## The maximum atomic spin moment and gap between filled and empty levels of point defects in crystals that contain oxygen

In the table that follows, 8 point defects in crystals that contain oxygen are listed together with their maximum atomic spin moment and gap between filled and empty levels, as calculated with r2SCAN0 in the unnamed plane-wave code. Prior to these calculations, the structures had been relaxed with PBEsol.

```json
[
  {"crystal": "Li2PNO2", "crystal structure": "Cmc2_1", "defect": "Sn-doped, cell of 36 atoms", "max. spin moment of an atom (μB)": 0.48, "gap between filled and empty levels (eV)": 1.59},
  {"crystal": "InGaZnO4", "crystal structure": "R3m", "defect": "Hg-doped, cell of 28 atoms", "max. spin moment of an atom (μB)": 0.32, "gap between filled and empty levels (eV)": 1.99},
  {"crystal": "Al3GaO6", "crystal structure": "R3", "defect": "Cd-doped, cell of 40 atoms", "max. spin moment of an atom (μB)": 0.14, "gap between filled and empty levels (eV)": 0.00},
  {"crystal": "La2Ti2O7", "crystal structure": "Cmc2_1", "defect": "7.14% N", "max. spin moment of an atom (μB)": 0.63, "gap between filled and empty levels (eV)": 3.07},
  {"crystal": "LaGaO3", "crystal structure": "Imma", "defect": "Ti-doped, cell of 30 atoms", "max. spin moment of an atom (μB)": 0.73, "gap between filled and empty levels (eV)": 4.32},
  {"crystal": "AlGaCu2O4", "crystal structure": "C2/m", "defect": "Cu vacancy, +2.4% biaxial strain in the (10-10) plane, cell of 31 atoms", "max. spin moment of an atom (μB)": 0.38, "gap between filled and empty levels (eV)": 0.00},
  {"crystal": "ZrHf2TiO8", "crystal structure": "P-42m", "defect": "Cu interstitial, cell of 49 atoms", "max. spin moment of an atom (μB)": 0.35, "gap between filled and empty levels (eV)": 0.00},
  {"crystal": "GaInO3", "crystal structure": "C2/m", "defect": "12.5% Zn", "max. spin moment of an atom (μB)": 0.60, "gap between filled and empty levels (eV)": 1.67}
]
```

A tendency is seen for the gap between filled and empty levels to increase with the maximum atomic spin moment: crystals with a larger maximum atomic spin moment mostly show a larger gap between filled and empty levels. An exception is provided by Sn-doped Li2PNO2 and Hg-doped InGaZnO4. The maximum atomic spin moment is larger for Sn-doped Li2PNO2, at 0.48 μB compared with 0.32 μB, yet the gap between filled and empty levels of Sn-doped Li2PNO2 is smaller, at 1.59 eV compared with 1.99 eV. Of all entries, the maximum atomic spin moment of Ti-doped LaGaO3 is the largest, with 0.73 μB. The maximum atomic spin moment of Cd-doped Al3GaO6 is the smallest, with 0.14 μB.